Collected here are the maximum gap near the Fermi level and maximum atomic spin moment of 6 point defects in crystals that contain oxygen. None of the values is taken from experiment, since each was obtained in an HSE06 calculation with the unnamed plane-wave code. The structures used here were not relaxed in the present calculations but had previously been relaxed with PBEsol.

```json
[
  {"crystal": "ZrO2", "crystal structure": "P4_2/nmc", "defect": "Zn-doped, cell of 24 atoms", "max. gap near the Fermi level (eV)": 4.59, "max. spin moment of an atom (μB)": 0.288},
  {"crystal": "ScGaIn2O6", "crystal structure": "R3", "defect": "Cd-doped, cell of 40 atoms", "max. gap near the Fermi level (eV)": 3.12, "max. spin moment of an atom (μB)": 0.130},
  {"crystal": "TaSbO5", "crystal structure": "Pm", "defect": "N-doped, cell of 28 atoms", "max. gap near the Fermi level (eV)": 2.95, "max. spin moment of an atom (μB)": 0.731},
  {"crystal": "KLi4NbO5", "crystal structure": "P-1", "defect": "Mo-doped, cell of 44 atoms", "max. gap near the Fermi level (eV)": 2.36, "max. spin moment of an atom (μB)": 0.446},
  {"crystal": "Lu2NbVO8", "crystal structure": "I-4", "defect": "Zr-doped, cell of 24 atoms", "max. gap near the Fermi level (eV)": 2.19, "max. spin moment of an atom (μB)": 0.710},
  {"crystal": "AlFeO3", "crystal structure": "R32", "defect": "Mn-doped, cell of 40 atoms", "max. gap near the Fermi level (eV)": 1.92, "max. spin moment of an atom (μB)": 3.934}
]
```

Crystals with a larger maximum atomic spin moment tend to have a smaller maximum gap near the Fermi level, although the trend is not strict. An exception to the trend appears when Zn-doped ZrO2 is compared with Cd-doped ScGaIn2O6. The maximum atomic spin moment of Zn-doped ZrO2, 0.288 μB, is larger than that of Cd-doped ScGaIn2O6, 0.130 μB, and still its maximum gap near the Fermi level is larger, 4.59 eV against 3.12 eV. Within the table, Mn-doped AlFeO3 has the largest maximum atomic spin moment, at 3.934 μB, while Cd-doped ScGaIn2O6 has the smallest, at 0.130 μB.